# Calculated volume per atom, density and minimum direct gap of crystals of space group P3m1

This table gives volume per atom, density and minimum direct gap for 13 crystals of space group P3m1. They were computed in GPAW at the PBE+D3 level. No calculation is needed for the mean atomic mass, which follows from the formula.

```
crystal     volume per atom (Å³)  density (g/cm³)  minimum direct gap (eV)  mean atomic mass (u)
Cd2PbTe3                    38.3              5.9                     1.18                   136
CdIBr                       32.9              5.4                     2.18                   106
MgCd2Te3                    34.0              5.1                     1.14                   105
In4Se3S                     29.0              5.2                     0.36                    91
Al2InSb3                    31.4              4.7                     0.62                    89
ZnCdSe2                     25.4              5.5                     0.74                    84
SnSeS                       24.9              5.1                     1.31                    77
Ga4Se3S                     24.4              4.7                     0.85                    68
Ga2SeS                      23.6              4.4                     1.07                    63
Ga2AsP                      22.2              4.6                     0.78                    61
MgZn3Se2S2                  21.8              4.2                     1.58                    55
Ga6AsP5                     21.3              4.2                     1.00                    54
AlIn3N4                     14.4              6.2                     0.23                    53
```

Across the table, the mean atomic mass tends to be higher in crystals whose volume per atom is larger. Compare MgCd2Te3 and CdIBr: the volume per atom is 34.0 Å³ for MgCd2Te3 and 32.9 Å³ for CdIBr, while the mean atomic mass is 105 u and 106 u. So the crystal with the larger volume per atom here has the lower mean atomic mass. Of the crystals, 4 contain cadmium. Their mean volume per atom is 32.6 Å³, compared with 23.7 Å³ for the remainder.